VASP calculations with HSE06 supplied the ionisation energy and band gap of the 10 films that contain aluminium tabulated below. The crystal structures had been relaxed with PBEsol before these calculations.

| crystal | crystal structure | film | ionisation energy (eV) | band gap (eV) |
|---|---|---|---|---|
| AlH3(11-20) | R-3c | 6.6 Å | 7.0 | 3.359 |
| YAlO3(11-20) | R-3c | 10.5 Å | 7.7 | 5.665 |
| Al4AsP3(11-20) | R3m | 5.9 Å | 6.0 | 0.958 |
| Al2O3(0001) | R-3c | 10.8 Å | 7.9 | 6.409 |
| Al2GaSb3(11-20) | P3m1 | 8.7 Å | 5.2 | 1.252 |
| GaAlAs2(11-20) | P3m1 | 10.0 Å | 5.7 | 1.952 |
| ScAlN2(010) | Pmmn | 4.4 Å | 4.5 | 2.773 |
| AlInAs2(11-20) | R3m | 6.2 Å | 5.5 | 0.915 |
| Al2BiAs(11-20) | P3m1 | 6.4 Å | 5.0 | 0.761 |
| AlGa2Sb2As(010) | Imm2 | 6.4 Å | 5.1 | 0.470 |

A higher ionisation energy goes, on the whole, with a larger band gap. Against the trend, AlInAs2(11-20) combines a higher ionisation energy than ScAlN2(010) (5.5 eV versus 4.5 eV) with a smaller band gap (0.915 eV versus 2.773 eV). Al2O3(0001) shows the highest ionisation energy in the table (7.9 eV), while ScAlN2(010) shows the lowest (4.5 eV).